For 9 elemental crystals, the table gives Fermi velocity and density of states near the Fermi level. The values come from LDA calculations that I run in FLEUR MaX-R8.1. The structures come from an earlier relaxation with PBE+D3(BJ), not with the method used here.

```
crystal  structure  mean Fermi velocity (×10⁵ m/s)  DOS within 0.2 eV of the Fermi level (states/eV per atom)
S             C2/m                            6.06                                                      0.199
Zn             hcp                           12.90                                                      0.221
Ag             hcp                           12.46                                                      0.291
Cd             hcp                           11.56                                                      0.308
Al             hcp                           14.83                                                      0.403
S             Pbam                            8.42                                                      0.423
Se            Pbam                           10.24                                                      0.474
Se           Pm-3m                           16.42                                                      0.480
Li             hcp                            7.43                                                      0.481
```

Here the Fermi velocity and the density of states near the Fermi level seem unrelated, at least in any way the table makes clear.